**Effective hole mass and volume per atom calculated for crystals of space group P3m1**

A table of 8 crystals of space group P3m1 is given below, with the effective hole mass and volume per atom of each. These quantities were computed with PW91, and SIESTA 5.4.2 was used for the calculations.

```
crystal     hole mass (mₑ)  volume per atom (Å³)
AlGa2N3                0.5                 11.48
MgZnO2                 0.9                 12.31
ScInN2                 0.8                 15.41
SrGaSiH                0.4                 19.22
Al6SbAs2P3             0.3                 23.51
ScGaP2                 0.3                 23.68
Al2InAsP2              0.2                 23.84
Cd6SeS5                0.4                 26.23
```

Of all crystals in the table, Cd6SeS5 has the largest volume per atom, 26.23 Å³, while AlGa2N3 has the smallest volume per atom, 11.48 Å³. In general, the effective hole mass tends to be smaller where the volume per atom is larger. This is a tendency, not a strict rule. The trend does not hold everywhere. Compared with Al6SbAs2P3, Cd6SeS5 has a larger volume per atom (26.23 Å³ against 23.51 Å³), but its effective hole mass is larger (0.4 mₑ against 0.3 mₑ). If only the 3 crystals that contain phosphorus are considered, a mean volume per atom of 23.68 Å³ is obtained, compared with 16.93 Å³ for the remaining crystals.